# The work function and density of states near the Fermi level of films with (110) faces, calculated

For 8 films with (110) faces, the table shows work function and density of states near the Fermi level. These are results of PBE+rVV10L calculations run in VASP 6.6.1. Crystal structures were relaxed with PBEsol before these calculations.

| crystal | crystal structure | film | work function (eV) | DOS within 0.2 eV of the Fermi level (states/eV per atom) |
|---|---|---|---|---|
| LuAlNiRe(110) | F-43m | 6.7 Å | 3.9 | 0.99 |
| Al2GaPt3(110) | – | 13 Å, Ga at the surface | 4.8 | 0.38 |
| W3Mo2(110) | C2/m | 8.4 Å | 4.3 | 0.74 |
| WMo(110) | Cmme | 9.0 Å | 4.2 | 0.82 |
| Au(110) | bcc | 4.6 Å | 5.4 | 0.33 |
| Al2Pt3Ge(110) | – | 13 Å, Ge at the surface | 4.6 | 0.39 |
| MgNi2Sn(110) | Heusler | 6.5 Å | 4.3 | 0.60 |
| ScTaGa2As2(110) | F222 | 4.4 Å | 4.1 | 0.45 |

Of the crystals listed, Au(110) has the largest work function (5.4 eV). The smallest belongs to LuAlNiRe(110) (3.9 eV). On the whole, the density of states near the Fermi level is lower where the work function is larger. W3Mo2(110) goes against this. Its work function is larger than that of ScTaGa2As2(110) (4.3 eV against 4.1 eV), yet its density of states near the Fermi level is higher (0.74 states/eV per atom against 0.45 states/eV per atom).